### Computed values for crystals with the fcc structure: lattice parameter a, density and Fermi velocity

The table summarizes AM05 results from VASP 6.6.1 for the lattice parameter a, density and Fermi velocity of 8 crystals with the fcc structure.

```
crystal	a (Å)	density (g/cm³)	mean Fermi velocity (×10⁵ m/s)
Ir	3.8242	22.828	7.910
W	3.9930	19.180	4.861
Co	3.4553	9.489	3.731
Sn	4.7241	7.479	15.303
Ta	4.1711	16.561	5.748
Nb	4.1825	8.434	4.923
K	6.6705	0.875	8.051
Ga	4.1258	6.594	16.262
```

Broadly, crystals with a higher density tend to have a smaller lattice parameter a. Still, there are departures from the trend, such as W and Co. Here W has the higher density, at 19.180 g/cm³ against 9.489 g/cm³, while its lattice parameter a is larger, at 3.9930 Å against 3.4553 Å. At one end of the range sits K, with a lattice parameter a of 6.6705 Å. At the other end is Co, with 3.4553 Å.